# Results for crystals that contain tungsten: formation energy, mean nearest-neighbour distance and transverse speed of sound

For 9 crystals that contain tungsten, we calculated the formation energy, mean nearest-neighbour distance and transverse speed of sound with PET-OMat-S, using UPET. The results are collected in the table.

```
crystal    structure  formation energy (eV/atom)  mean nearest-neighbour distance (Å)  transverse speed of sound (km/s)
Ta2NbWMo2       Cmm2                      −0.071                                2.777                               2.2
NiPtW           Imm2                      −0.238                                2.656                               2.5
Ni4W            I4/m                      −0.114                                2.535                               2.7
NbCo4Ir2W       Amm2                      −0.252                                2.580                               3.1
Ta4Cr3WN8      P-6m2                      −0.763                                2.131                               3.7
TiWSiC          Pmm2                      −0.176                                2.287                               3.0
CrWMo2N4       P-3m1                      −0.444                                2.140                               4.3
VWC           Pna2_1                      −0.326                                2.045                               3.4
W3Mo5           Cmm2                      −0.003                                2.740                               3.0
```

The highest formation energy in the table belongs to W3Mo5 and the lowest formation energy to Ta4Cr3WN8. If you compare the formation energy and the mean nearest-neighbour distance column, you will see that a higher formation energy mostly goes with a larger mean nearest-neighbour distance. Not every pair fits. Take Ni4W (formation energy −0.114 eV/atom, mean nearest-neighbour distance 2.535 Å) and NiPtW (formation energy −0.238 eV/atom, mean nearest-neighbour distance 2.656 Å): Ni4W has the higher formation energy, yet its mean nearest-neighbour distance is smaller.